Maximum gap near the Fermi level and maximum atomic spin moment computed for lutetium vacancies

VASP 6.6.1 was used to calculate the maximum gap near the Fermi level and maximum atomic spin moment of 6 lutetium vacancies with PBE, and the results were entered in the table.

| crystal | crystal structure | defect | max. gap near the Fermi level (eV) | max. spin moment of an atom (μB) |
|---|---|---|---|---|
| LuYAl2O6 | Imm2 | Lu vacancy, cell of 39 atoms | 4.7 | 0.470 |
| LuAl3O6 | R3 | Lu vacancy, cell of 39 atoms | 4.6 | 0.396 |
| LuAlO3 | Cm | Lu vacancy (7-fold site), cell of 29 atoms | 4.2 | 0.361 |
| RbLuO2 | R-3m | Lu vacancy, cell of 27 atoms | 3.6 | 0.240 |
| Lu2TaNbO8 | P2 | Lu vacancy (site 2 of 2), cell of 23 atoms | 3.0 | 0.431 |
| RbLuSO | R3m | Lu vacancy, cell of 27 atoms | 2.3 | 0.211 |

Crystals with a larger maximum atomic spin moment tended to have a larger maximum gap near the Fermi level as well. Not every crystal followed this tendency. The Lu vacancy in Lu2TaNbO8, with a maximum atomic spin moment of 0.431 μB, had a larger maximum atomic spin moment than the Lu vacancy in LuAlO3 (0.361 μB), yet its maximum gap near the Fermi level of 3.0 eV was smaller than the 4.2 eV of the Lu vacancy in LuAlO3. The maximum gap near the Fermi level ranged from 2.3 eV for the Lu vacancy in RbLuSO to 4.7 eV for the Lu vacancy in LuYAl2O6. Averaged over the 3 crystals that contain aluminium, the maximum gap near the Fermi level was 4.5 eV, and over the rest 3.0 eV.